Calculated band gaps of crystals of space group P-3m1 that contain oxygen

We calculate the band gaps of 10 crystals of space group P-3m1 that contain oxygen with PBEsol, using Quantum ESPRESSO, and collect the values in the table below. The crystal structures come from a prior relaxation with PBE. We take the mean atomic mass from the formula, not from the calculations.

| crystal | band gap (eV) | mean atomic mass (u) |
|---|---|---|
| Ba3Ti2NbO9 | 0.000 | 50 |
| Li2Mg2Pb2O5 | 0.275 | 51 |
| Al2GaInO6 | 2.399 | 33 |
| HfCu2GeO4 | 0.000 | 55 |
| AlGaCu2O4 | 1.159 | 36 |
| Zr2HfO6 | 3.328 | 51 |
| Ba2Li2Mg2O5 | 1.726 | 38 |
| ZnCu2SiO4 | 0.000 | 36 |
| LaScO3 | 2.974 | 46 |
| CdCu2SiO4 | 0.000 | 41 |

In this table, the band gap and the mean atomic mass show no clear relation. Averaged over the 4 crystals that contain copper, the band gap is 0.290 eV, compared with 1.784 eV for the rest.